**Density, formation energy and mean nearest-neighbour distance of crystals of three elements**

We ran r2SCAN calculations in the unnamed code on 8 crystals of three elements, and the table shows the resulting density, formation energy and mean nearest-neighbour distance. Note on the columns: the mean atomic mass follows from the formula alone and does not depend on the calculations.

```
crystal	density (g/cm³)	formation energy (eV/atom)	mean atomic mass (u)	mean nearest-neighbour distance (Å)
NaSiPb (P6_3/mmc)	6.115	0.148	86.1	3.0013
Ga3In5Pt4 (P-43m)	10.663	-0.572	130.3	2.6842
Ti2TaSi6 (C222)	5.820	-0.514	49.5	2.5566
Ga4P3N (Pm-3m)	5.300	0.210	48.2	2.4722
Na2Cu4S3 (C2/m)	4.478	-0.637	44.0	2.4024
CoIr3Si4 (Pm)	11.549	-0.640	93.5	2.3503
Zn4SeS3 (Amm2)	4.458	-0.951	54.6	2.3466
SiPb6O8 (F-43m)	7.706	-1.609	93.3	1.9991
```

The highest density in the table belongs to CoIr3Si4 (11.549 g/cm³), and the lowest to Zn4SeS3 (4.458 g/cm³). On the whole, the mean atomic mass follows the density: where the density is higher, the mean atomic mass tends to be higher too.

Ga4P3N and Zn4SeS3 break the pattern: Ga4P3N has the higher density of the two (5.300 g/cm³ versus 4.458 g/cm³), and still its mean atomic mass (48.2 u) is lower than that of Zn4SeS3 (54.6 u). Zn4SeS3 ends up less dense than Ga4P3N even though its atoms are heavier. The explanation lies in the volume per atom, 20.33 Å³ for Zn4SeS3 against 15.11 Å³ for Ga4P3N, because density is the mean atomic mass divided by that volume.